**Computed density of states near the Fermi level and formation energy for crystals of space group P-3m1**

The table reports density of states near the Fermi level and formation energy for 7 crystals of space group P-3m1. These values were not measured but calculated, with r2SCAN in the unnamed code.

| crystal | DOS within 0.2 eV of the Fermi level (states/eV per atom) | formation energy (eV/atom) |
|---|---|---|
| Hf2CO | 0.23 | −1.87 |
| HfCu2GeO4 | 0.26 | −1.42 |
| HfNb2CN2 | 0.35 | −1.27 |
| NiSn2 | 0.39 | 0.05 |
| Ta3C2 | 0.49 | −0.65 |
| In3Ir2 | 0.57 | −0.23 |
| Y3Mg2Al | 0.87 | −0.26 |

Crystals with a higher formation energy tend to have a higher density of states near the Fermi level as well. Counter to the trend, NiSn2 shows a density of states near the Fermi level of 0.39 states/eV per atom, which is lower than the 0.87 states/eV per atom found for Y3Mg2Al, even though NiSn2 has the higher formation energy (0.05 eV/atom against −0.26 eV/atom). The formation energy is highest for NiSn2 (0.05 eV/atom) and lowest for Hf2CO (−1.87 eV/atom). Averaged over the 3 crystals that contain hafnium, the formation energy is −1.52 eV/atom. For the other crystals, the average is −0.27 eV/atom.